## Calculated net spin moment per atom, mean nearest-neighbour distance and band gap of crystals of space group P-4m2

For 6 crystals of space group P-4m2, the net spin moment per atom, mean nearest-neighbour distance and band gap were calculated with r2SCAN. The calculations were performed with the unnamed plane-wave code, and the results are collected in the table.

<table>
<tr><th>crystal</th><th>net moment per atom (μB)</th><th>mean nearest-neighbour distance (Å)</th><th>band gap (eV)</th></tr>
<tr><td>VSiC2</td><td>0.25</td><td>1.92</td><td>0.0</td></tr>
<tr><td>V2AgSb3</td><td>0.38</td><td>2.79</td><td>0.0</td></tr>
<tr><td>Fe3Cu3Sb2</td><td>1.07</td><td>2.69</td><td>0.0</td></tr>
<tr><td>Gd2MnCoPb2</td><td>3.34</td><td>2.89</td><td>0.0</td></tr>
<tr><td>LaGdPt2Bi2</td><td>1.17</td><td>2.95</td><td>0.0</td></tr>
<tr><td>TiNbO4</td><td>0.17</td><td>1.96</td><td>0.0</td></tr>
</table>

The largest mean nearest-neighbour distance in the table is found for LaGdPt2Bi2, at 2.95 Å, and the smallest for VSiC2, at 1.92 Å. Where the mean nearest-neighbour distance is larger, the net spin moment per atom is mostly larger too. Counter to this tendency, the net spin moment per atom of V2AgSb3 (0.38 μB) is smaller than that of Fe3Cu3Sb2 (1.07 μB), even though the mean nearest-neighbour distance of V2AgSb3 is larger (2.79 Å vs 2.69 Å).